The following table gives density, minimum optical phonon frequency and Young's modulus for each of 12 crystals that contain gallium, as calculated at the SevenNet-l3i5 level in SevenNet.

| crystal | structure | density (g/cm³) | min. optical phonon at Γ (cm⁻¹) | Young's modulus (GPa) |
|---|---|---|---|---|
| Lu3GaO6 | R3 | 9.1 | 107.70 | 172.1 |
| MnGa2O4 | spinel | 5.4 | 114.27 | 136.6 |
| GdGa2InO6 | Cm | 6.5 | 62.83 | 125.7 |
| AlGaCu6 | Pmm2 | 8.0 | 84.55 | 88.8 |
| AlGa2As2P | Cm | 4.2 | 87.04 | 85.0 |
| AlGaIn3P3N2 | Cm | 4.9 | 57.28 | 82.8 |
| Al3Ga3SbAs5 | P3m1 | 4.4 | 35.99 | 72.1 |
| AlGaInAs3 | Cm | 4.7 | 67.49 | 71.1 |
| Ga7Sb2As5 | R3m | 5.2 | 27.53 | 67.3 |
| Mg2GaAgS4 | Pmn2_1 | 3.3 | 39.76 | 50.5 |
| GaPd3BiS2 | R-3m | 8.2 | -53.25 | 45.2 |
| AlGa2InSe6 | Cm | 4.7 | 35.51 | 27.1 |

Among these crystals, MnGa2O4 has the highest minimum optical phonon frequency (114.27 cm⁻¹), while GaPd3BiS2 has the lowest (-53.25 cm⁻¹). When the crystals are compared pairwise, the one with the higher minimum optical phonon frequency mostly has the higher Young's modulus too. Against this trend, AlGa2As2P has a higher minimum optical phonon frequency than GdGa2InO6 (87.04 cm⁻¹ versus 62.83 cm⁻¹), and still the Young's modulus of AlGa2As2P is lower: 85.0 GPa against 125.7 GPa. Crystals that contain oxygen, of which there are 3, show a mean minimum optical phonon frequency of 94.93 cm⁻¹, while the other crystals average 42.43 cm⁻¹.

Negative entries in the phonon table are how imaginary frequencies are listed. Any such entry means that the structure, as given, is not stable. It should be kept in mind that these calculations do not establish whether each crystal can actually be made. Some are known only as computed structures.